For 8 crystals of space group P31m that contain oxygen, lattice parameter c and volume per atom were calculated with r2SCAN, using the unnamed code. The table gives the results.

```
crystal,c (Å),volume per atom (Å³)
Mg2Zn3CdO6,5.23,12.44
Mg3Zn2CdO6,5.24,12.48
MgZn3Cd2O6,5.39,13.17
MgCd3Cu2O6,5.47,13.84
K3As5O9,5.58,19.81
MgCd3Co2O6,5.61,13.93
MgZn2Cd3O6,5.63,13.94
Cs3As5O9,6.04,22.68
```

As a rule, where the lattice parameter c is larger, the volume per atom is larger too. Against the trend, MgCd3Co2O6 has a larger lattice parameter c than K3As5O9, 5.61 Å against 5.58 Å, and a volume per atom that is smaller, 13.93 Å³ against 19.81 Å³.